The values in this table come from PBE calculations in CP2K and cover the mean nearest-neighbour distance, density of states near the Fermi level and formation energy of 9 crystals of space group I4/mmm.

| crystal | mean nearest-neighbour distance (Å) | DOS within 0.2 eV of the Fermi level (states/eV per atom) | formation energy (eV/atom) |
|---|---|---|---|
| HfH2 | 2.03 | 0.2 | -0.4966 |
| K2PdH4 | 2.01 | 0.2 | -0.2926 |
| LiCd2P2 | 2.72 | 0.4 | -0.0294 |
| NaLi2Ga2 | 2.70 | 0.4 | -0.0579 |
| Al5Sn2 | 2.94 | 0.4 | 0.1708 |
| LuRu2Si2 | 2.53 | 0.5 | -0.8383 |
| Zr2NbO6 | 2.19 | 0.5 | -2.9943 |
| Nb2V3C5 | 2.11 | 0.5 | -0.4647 |
| BaMg4 | 3.20 | 0.7 | -0.0475 |

The mean nearest-neighbour distance ranges from 2.01 Å for K2PdH4 to 3.20 Å for BaMg4. Crystals with a higher formation energy mostly have a larger mean nearest-neighbour distance as well. Counter to this tendency, the mean nearest-neighbour distance of K2PdH4 (2.01 Å) is smaller than that of LuRu2Si2 (2.53 Å), even though the formation energy of K2PdH4 is higher (-0.2926 eV/atom vs -0.8383 eV/atom).